## Crystals of space group R-3m and their longitudinal speed of sound, mean nearest-neighbour distance and shear modulus

The table lists longitudinal speed of sound, mean nearest-neighbour distance and shear modulus for 19 crystals of space group R-3m. All values were calculated with SevenNet-0 in SevenNet.

| crystal | longitudinal speed of sound (km/s) | mean nearest-neighbour distance (Å) | shear modulus (GPa) |
|---|---|---|---|
| CsMgBr3 | 2.58 | 2.94 | 7.3 |
| AgHF2 | 3.11 | 1.48 | 3.5 |
| BaPbF6 | 3.27 | 2.20 | 12.3 |
| NaCu3O2 | 3.99 | 1.90 | 3.5 |
| CaZr4O8 | 4.79 | 2.19 | 28.3 |
| Al5Ag2 | 4.82 | 2.81 | 21.2 |
| FeNi2Pt | 5.13 | 2.54 | 66.1 |
| NiRuSi4 | 5.25 | 2.37 | 3.4 |
| Ni3Ir | 5.25 | 2.51 | 75.3 |
| Ti3Mo2 | 5.54 | 2.71 | 30.1 |
| Sn4Bi3SbO14 | 5.55 | 2.15 | 65.7 |
| Mg2SeS | 5.69 | 2.67 | 31.5 |
| Zn2Co3Ni3C2 | 5.91 | 2.03 | 57.9 |
| Co4NiSi10 | 5.93 | 2.31 | 14.5 |
| BaZrN2 | 5.94 | 2.43 | 72.7 |
| Ni4N | 6.46 | 2.14 | 54.5 |
| Mg4Zn3O7 | 7.10 | 2.14 | 69.5 |
| Mg2Sc3GaO8 | 7.78 | 2.04 | 65.1 |
| MoB3 | 8.54 | 1.88 | 109.8 |

Longitudinal speed of sound ranges from 2.58 km/s for CsMgBr3 up to 8.54 km/s for MoB3. As a rule, the entries with a higher shear modulus are also those with a higher longitudinal speed of sound. The trend does not hold for FeNi2Pt and Co4NiSi10. Although the shear modulus of FeNi2Pt is higher (66.1 GPa versus 14.5 GPa), its longitudinal speed of sound is lower (5.13 km/s versus 5.93 km/s). Likewise, Ni3Ir has a higher shear modulus than Ni4N, 75.3 GPa compared with 54.5 GPa, while its longitudinal speed of sound is lower, with 5.25 km/s for Ni3Ir and 6.46 km/s for Ni4N. FeNi2Pt and Mg2Sc3GaO8 match closely in shear modulus (66.1 GPa, 65.1 GPa) and still differ clearly in longitudinal speed of sound (5.13 km/s, 7.78 km/s).